# Films that contain tellurium: minimum direct gap, electron affinity and ionisation energy

For 19 films that contain tellurium we have calculated the minimum direct gap, electron affinity and ionisation energy with PBEsol, and the runs were done in GPAW 26.7.0. The results are tabulated below. The geometries used here come from an earlier relaxation with PBE.

| crystal | crystal structure | film | minimum direct gap (eV) | electron affinity (eV) | ionisation energy (eV) |
|---|---|---|---|---|---|
| Cd3Te2S(10-10) | – | 12 Å, S at the surface | 0.9 | 4.7 | 5.7 |
| Zn2Cd2Hg2Te3S3(010) | – | 9 Å, S at the surface | 0.7 | 4.9 | 5.5 |
| HgZnTe2(11-20) | P3m1 | 9.0 Å | 1.2 | 4.1 | 5.3 |
| Zn3TeSeS(11-20) | P3m1 | 4.1 Å | 2.7 | 3.1 | 5.8 |
| MgTe(10-10) | wurtzite | 8.0 Å | 2.4 | 3.5 | 6.0 |
| Zn4TeSe2S(11-20) | P3m1 | 4.1 Å | 3.0 | 3.0 | 6.0 |
| Pb3TeSeS(11-20) | P3m1 | 8.9 Å | 1.2 | 3.7 | 4.8 |
| GaAuTe2(11-20) | R3m | 4.5 Å | 1.5 | 3.9 | 5.4 |
| Mg3TeSeS(11-20) | P3m1 | 8.6 Å | 2.2 | 3.6 | 5.8 |
| ZnTe(110) | zinc blende | 6.5 Å | 1.8 | 3.6 | 5.3 |
| CdTe(10-10) | – | 12 Å, Te at the surface | 1.2 | 4.2 | 5.4 |
| GeSnTeSe(11-20) | R3m | 19.1 Å | 0.5 | 4.2 | 4.7 |
| SrPbTe2(11-20) | R-3m | 9.4 Å | 1.7 | 3.1 | 4.7 |
| Bi2Sb2Te3Se3(010) | Cm | 4.2 Å | 1.6 | 3.2 | 4.8 |
| Na2Te(010) | Pnma | 9.6 Å | 1.6 | 2.6 | 4.2 |
| ZnCdTe2(11-20) | R3m | 4.5 Å | 2.3 | 3.2 | 5.4 |
| Zn2CdTe3(11-20) | P3m1 | 8.9 Å | 1.6 | 3.7 | 5.3 |
| RuTe2(001) | Pa-3 | 12.9 Å | 0.3 | 4.6 | 4.9 |
| Cd3Te2Se(10-10) | – | 12 Å, Se at the surface | 1.1 | 4.6 | 5.6 |

The electron affinity is largest for Zn2Cd2Hg2Te3S3(010) (4.9 eV) and smallest for Na2Te(010) (2.6 eV). Minimum direct gap and electron affinity broadly run against each other here: a larger minimum direct gap usually comes with a smaller electron affinity. Compare MgTe(10-10) and Na2Te(010). Although MgTe(10-10) has the larger minimum direct gap (2.4 eV, with 1.6 eV for Na2Te(010)), its electron affinity is larger, at 3.5 eV against 2.6 eV. Of the crystals listed, 6 contain cadmium. Their mean electron affinity is 4.2 eV, whilst the others come to 3.6 eV.